This table collects calculated values for 12 indium-doped crystals that contain oxygen. The properties shown are change in volume per atom and distance to the site's neighbours, and every value comes from MACE-MPA-0 calculations in MACE.

| crystal | crystal structure | defect | change in volume (%) | mean distance to neighbours (Å) |
|---|---|---|---|---|
| MgZnSn4O10 | Amm2 | In-doped, cell of 48 atoms | 0.5 | 2.1922 |
| Ba2LaTaCu2O8 | P4/mmm | In-doped, cell of 28 atoms | 3.0 | 2.1154 |
| ZnCdSiO4 | I2_12_12_1 | In-doped, cell of 28 atoms | 4.4 | 2.0642 |
| SrSnO3 | Imma | In-doped, cell of 30 atoms | 1.7 | 2.1671 |
| Sr2SnO4 | Cmce | In-doped, cell of 28 atoms | 2.3 | 2.1744 |
| TiZnO3 | R-3 | In-doped, cell of 40 atoms | 1.2 | 2.1836 |
| LiTaO3 | R3c | In-doped, cell of 40 atoms | 1.6 | 2.1595 |
| Ba2ZrNbO6 | P4/mmm | In-doped, cell of 40 atoms | −0.3 | 3.0567 |
| BiVO4 | I4_1/a | In-doped, cell of 24 atoms | −3.3 | 2.3615 |
| SrCaTi2O6 | I-42m | In-doped, cell of 40 atoms | 2.5 | 2.1236 |
| HfTi2WO8 | Cmm2 | In-doped, cell of 24 atoms | 2.6 | 2.1598 |
| Ni2SiO4 | spinel | In-doped, cell of 28 atoms | 3.3 | 2.1638 |

The crystal with the largest change in volume per atom is In-doped ZnCdSiO4 (4.4 %), and the one with the smallest change in volume per atom is In-doped BiVO4 (−3.3 %). Comparing any two crystals in the table, the one with the larger distance to the site's neighbours will usually have the smaller change in volume per atom. This is a general pattern rather than a rule without exceptions. One exception is given by In-doped Ni2SiO4 and In-doped SrCaTi2O6, with values of distance to the site's neighbours of 2.1638 Å and 2.1236 Å and values of change in volume per atom of 3.3 % and 2.5 %. Here the crystal with the larger distance to the site's neighbours, In-doped Ni2SiO4, has the larger change in volume per atom.